**The density, mean nearest-neighbour distance and density of states near the Fermi level of crystals of space group P-6m2**

For 13 crystals of space group P-6m2, the density, mean nearest-neighbour distance and density of states near the Fermi level were computed with r2SCAN+rVV10 in VASP, and the results appear in the table. The column of mean atomic masses derived from the formulas, not from the calculations.

| crystal | density (g/cm³) | mean atomic mass (u) | mean nearest-neighbour distance (Å) | DOS within 0.2 eV of the Fermi level (states/eV per atom) |
|---|---|---|---|---|
| ZrHfNi6 | 10.26 | 78 | 2.4908 | 0.2 |
| ZrCrN2 | 6.66 | 43 | 2.1832 | 0.3 |
| CdSnTe2 | 4.99 | 122 | 2.8623 | 0.2 |
| TaInS2 | 7.25 | 90 | 2.5494 | 0.3 |
| HfTaNi6 | 12.14 | 89 | 2.4936 | 0.4 |
| TaMoTe4 | 8.17 | 131 | 2.7613 | 0.5 |
| TaMoS4 | 5.95 | 68 | 2.4375 | 0.4 |
| Zn3Pd | 8.81 | 76 | 2.6296 | 0.3 |
| Al3Ir | 7.55 | 68 | 2.6176 | 0.4 |
| NbNiS4 | 4.23 | 47 | 2.3369 | 0.5 |
| HgSnTeSe | 6.77 | 131 | 2.7553 | 0.3 |
| TaWSe4 | 8.76 | 113 | 2.5624 | 0.4 |
| LuIn2Bi2As | 6.83 | 150 | 2.7678 | 0.0 |

The largest mean nearest-neighbour distance belonged to CdSnTe2 (2.8623 Å), the smallest to ZrCrN2 (2.1832 Å). Crystals with a higher mean atomic mass mostly had a larger mean nearest-neighbour distance as well. One exception was TaInS2 compared with Zn3Pd. Its mean atomic mass was higher, at 90 u versus 76 u, but its mean nearest-neighbour distance, at 2.5494 Å, was smaller than the 2.6296 Å of Zn3Pd.